## Ionisation energy, electron affinity and band gap of single layers, calculated values

This entry collects the ionisation energy, electron affinity and band gap of 11 single layers. The values are results of r2SCAN+D4 calculations performed with VASP 6.6.1. These calculations start from structures that had been relaxed with PBEsol.

```
crystal  ionisation energy (eV)  electron affinity (eV)  band gap (eV)
BePTe3                      5.0                   4.478            0.6
Sb2Se3                      5.3                   4.276            1.0
Sb2SeS2                     5.3                   4.216            1.1
InSe                        6.3                   4.094            2.2
Sb2S3                       5.5                   4.080            1.4
Al3BN4                      5.6                   2.138            3.4
AlN                         5.6                   2.134            3.4
AlBN2                       5.5                   1.674            3.8
AlB3N4                      5.8                   1.179            4.6
AlHO2                       6.1                   0.972            5.1
BN                          6.0                   0.795            5.2
```

Taken as a whole, the table shows a larger band gap for crystals whose ionisation energy is higher. Compare InSe and AlBN2: the ionisation energy is higher for InSe (6.3 eV against 5.5 eV), whereas the band gap of InSe is smaller (2.2 eV against 3.8 eV). This does not follow the tendency. The highest ionisation energy in the table belongs to InSe (6.3 eV). The lowest is that of BePTe3 (5.0 eV).